Below are the defect formation energy, maximum shift of a host atom and outward shift of the neighbours for 15 oxygen vacancies, calculated with SevenNet-0 as implemented in SevenNet.

```
crystal,crystal structure,defect,defect formation energy (eV),max. shift of a host atom (Å),mean outward shift of neighbours (Å)
Cu4O3,I4_1/amd,"O vacancy (site 1 of 2), cell of 27 atoms",0.743,0.315,-0.15
ZnCdRh4O8,F-43m,"O vacancy (next to 1 Cd and 3 Rh), cell of 27 atoms",2.623,0.537,-0.18
BaPbS2O8,Pmc2_1,"O vacancy (site 6 of 6), cell of 23 atoms",2.739,0.358,-0.21
ZrHfGe2O8,I-4,"O vacancy (site 1 of 2), cell of 23 atoms",3.965,0.403,-0.40
SiGeSnO6,P1,"O vacancy (site 1 of 6), cell of 26 atoms",4.104,0.607,-0.11
MgZn3O4,Pm-3m,"O vacancy (next to 6 Zn), cell of 31 atoms",4.457,0.120,-0.12
MgZn5O6,R3,"O vacancy (site 3 of 4), cell of 23 atoms",4.562,0.238,-0.21
HfTiPb2O6,Pmm2,"O vacancy (next to 1 Hf and 1 Ti), cell of 39 atoms",5.090,0.277,0.13
Hf4Si2GeSnO16,P-4m2,"O vacancy (site 1 of 4), cell of 23 atoms",5.912,0.269,-0.26
Mg2SiGeO6,Cm,"O vacancy (site 6 of 6), cell of 29 atoms",6.059,0.215,-0.20
ZrHfSi2O8,I-4m2,"O vacancy (site 2 of 2), cell of 35 atoms",6.067,0.215,-0.19
ZrO2,P2_1/c,"O vacancy (3-fold site), cell of 23 atoms",6.137,0.102,0.05
Si3GeO8,Pmmm,"O vacancy (site 4 of 4), cell of 35 atoms",6.803,0.213,0.07
Mg2ZnO3,P-3m1,"O vacancy (next to 6 Mg), cell of 23 atoms",7.516,0.027,0.02
MgAl2O4,Imma,"O vacancy (next to 3 Al and 1 Mg), cell of 27 atoms",7.900,0.223,-0.05
```

The defect formation energy and the maximum shift of a host atom broadly run against each other here: where the first is higher, the second is usually smaller. The trend breaks for the O vacancy in SiGeSnO6 relative to the O vacancy in Cu4O3, where a higher defect formation energy (4.104 eV rather than 0.743 eV) comes with a maximum shift of a host atom that is larger, namely 0.607 Å rather than 0.315 Å.

Each defect is neutral, and its energy is computed for atoms exchanged with the pure elements.